## Crystals of space group Pm compared by formation energy and lattice parameter b

The table below lists 9 crystals of space group Pm with their formation energy and lattice parameter b, all calculated with PBE+D3 in SIESTA.

| crystal | formation energy (eV/atom) | b (Å) |
|---|---|---|
| InBi2SbTe6 | -0.24 | 4.41 |
| Mg4TeS3 | -1.34 | 4.20 |
| CsNaH2O2 | -1.40 | 4.20 |
| Ga4Sb2AsP | -0.25 | 4.19 |
| In8Te3Se3S2 | -0.49 | 4.18 |
| Sb4SeS3I4 | -0.57 | 4.17 |
| Mg8TeSeS6 | -1.41 | 4.15 |
| RbNaH2O2 | -1.40 | 4.08 |
| KNaH2O2 | -1.42 | 3.84 |

There is a tendency for a larger lattice parameter b to come with a higher formation energy, with some exceptions. The trend does not hold for CsNaH2O2 and In8Te3Se3S2. The lattice parameter b is 4.20 Å for CsNaH2O2 and 4.18 Å for In8Te3Se3S2, while the formation energy is -1.40 eV/atom for CsNaH2O2, which is lower than the -0.49 eV/atom of In8Te3Se3S2.